I ran LDA calculations in CP2K 2026.2 for 9 sheets that contain selenium. The table gives the resulting band gap and mean nearest-neighbour distance for each of them.

```
crystal,form,band gap (eV),mean nearest-neighbour distance (Å)
GeSb2Te3Se,2 layers,0.0,2.913
MnBi2Te2Se2,single layer,0.5,2.828
SnTeSe,single layer,0.0,2.779
YBiSe2S,single layer,1.5,2.753
ScInTeSe2,single layer,0.2,2.721
GaAsTeSe2,single layer,0.0,2.614
GeSn3Se4S4,single layer,0.6,2.525
Ga6Se5S,single layer,1.8,2.395
GeAsSe,2 layers,1.7,2.374
```

No crystal in the table has a mean nearest-neighbour distance above that of GeSb2Te3Se (2.913 Å) or below that of GeAsSe (2.374 Å). On the whole, band gap falls as mean nearest-neighbour distance rises in this table, though not in every case. Among the exceptions I count MnBi2Te2Se2 and GaAsTeSe2. Here the crystal with the larger mean nearest-neighbour distance, MnBi2Te2Se2 (2.828 Å against 2.614 Å), has the larger band gap (0.5 eV against 0.0 eV).